Here we have 11 crystals that contain zirconium, and for each one the table lists the volume per atom and maximum zone-centre phonon frequency without LO shift, which we calculated with r2SCAN in the unnamed code.

| crystal | structure | volume per atom (Å³) | max. phonon at Γ, no LO shift (cm⁻¹) |
|---|---|---|---|
| BaZrAg2Te4 | Cmm2 | 35.2 | 237.59 |
| ZrBi | P6_3/mmc | 26.8 | 180.51 |
| Zr3Ag | Cu3Au type | 21.3 | 188.94 |
| MgZrTlAg | F-43m | 20.7 | 204.98 |
| ZrTiCo2Bi2 | P-4m2 | 18.8 | 250.35 |
| ZrTiSi2 | Pmn2_1 | 16.2 | 430.69 |
| ZrSnO3 | R3m | 14.7 | 587.46 |
| ZrTiO4 | I-4m2 | 12.9 | 662.48 |
| ZrTaCo4Si4 | Cmmm | 12.8 | 549.05 |
| ZrTiO4 | I4_1md | 11.6 | 799.36 |
| ZrNbN2 | P4/mmm | 11.4 | 516.24 |

A crystal with a higher maximum zone-centre phonon frequency without LO shift here usually has a smaller volume per atom, though it isn't a strict rule. Not every crystal fits, though. ZrTiO4 (I-4m2) has a maximum zone-centre phonon frequency without LO shift of 662.48 cm⁻¹ against 516.24 cm⁻¹ for ZrNbN2, but its volume per atom, at 12.9 Å³, is larger than the 11.4 Å³ of ZrNbN2. For the maximum zone-centre phonon frequency without LO shift, the 3 crystals that contain oxygen give a mean of 683.10 cm⁻¹, and all the others a mean of 319.79 cm⁻¹. Among these crystals, ZrTiO4 (I4_1md) has the highest maximum zone-centre phonon frequency without LO shift, 799.36 cm⁻¹, while ZrBi has the lowest, 180.51 cm⁻¹.